We run r2SCAN calculations in VASP 6.6.1 on 9 nitrogen vacancies and collect their maximum gap near the Fermi level and maximum atomic spin moment in the table below. We don't relax the structures in these runs. That step uses PBEsol, a different method, and happens first.

```
crystal    crystal structure                                                                                            defect  max. gap near the Fermi level (eV)  max. spin moment of an atom (μB)
Si3Ge3N8                  R3                                                        N vacancy (next to 3 Ge), cell of 27 atoms                               1.703                             0.133
Li4NF                 I4_1/a                                                                       N vacancy, cell of 23 atoms                               0.684                             0.029
Al5GaN6                 P31m                                                         N vacancy (site 2 of 3), cell of 35 atoms                               2.965                             0.051
MgSiN2                Pna2_1                                                         N vacancy (site 2 of 2), cell of 31 atoms                               2.061                             0.155
HfGe5N8                  I-4                                               N vacancy (next to 2 Ge and 1 Hf), cell of 27 atoms                               0.772                             0.135
ScAl2GaN4                 Pm  N vacancy (next to 1 Al, 1 Ga and 2 Sc), +3% biaxial strain in the (010) plane, cell of 31 atoms                               1.279                             0.153
Al2Ga3N5                  Cm                                                         N vacancy (site 3 of 5), cell of 29 atoms                               2.538                             0.109
YAl4GaN6                  Cm                                                         N vacancy (site 1 of 6), cell of 35 atoms                               0.947                             0.168
AlN                 wurtzite                                                                       N vacancy, cell of 35 atoms                               2.951                             0.044
```

If we scan the maximum atomic spin moment column, the N vacancy in YAl4GaN6 comes out on top and the N vacancy in Li4NF ends up at the bottom. Maximum gap near the Fermi level goes up and down with no clear relation to maximum atomic spin moment in these crystals. For the N vacancy in Si3Ge3N8 we find a maximum atomic spin moment of 0.133 μB and a maximum gap near the Fermi level of 1.703 eV. For the N vacancy in HfGe5N8 the maximum atomic spin moment is about the same, 0.135 μB, but the maximum gap near the Fermi level is clearly different, 0.772 eV.